### Crystals of space group R-3m that contain carbon: formation energy and mean nearest-neighbour distance

For 8 crystals of space group R-3m that contain carbon, we worked out the formation energy and mean nearest-neighbour distance. The method was MACE-MPA-0, and the program was MACE 0.3.16. The table shows the values.

| crystal | formation energy (eV/atom) | mean nearest-neighbour distance (Å) |
|---|---|---|
| Al4C3 | -0.1337 | 1.98 |
| Ga2CO | -0.1767 | 2.16 |
| Ti4WC5 | -0.7215 | 2.16 |
| Ta4C3 | -0.6230 | 2.19 |
| Nb5C2N3 | -0.7995 | 2.21 |
| Ta5Nb3C8 | -0.6073 | 2.23 |
| Hf3C2 | -0.8572 | 2.26 |
| HfNbC2 | -0.8162 | 2.28 |

There is a trend in the table. Crystals with a larger mean nearest-neighbour distance tend to have a lower formation energy. The trend does not hold for Ta5Nb3C8 and Ti4WC5. Ta5Nb3C8 has a mean nearest-neighbour distance of 2.23 Å and Ti4WC5 one of 2.16 Å. Still, the formation energy of Ta5Nb3C8 is higher: -0.6073 eV/atom against -0.7215 eV/atom.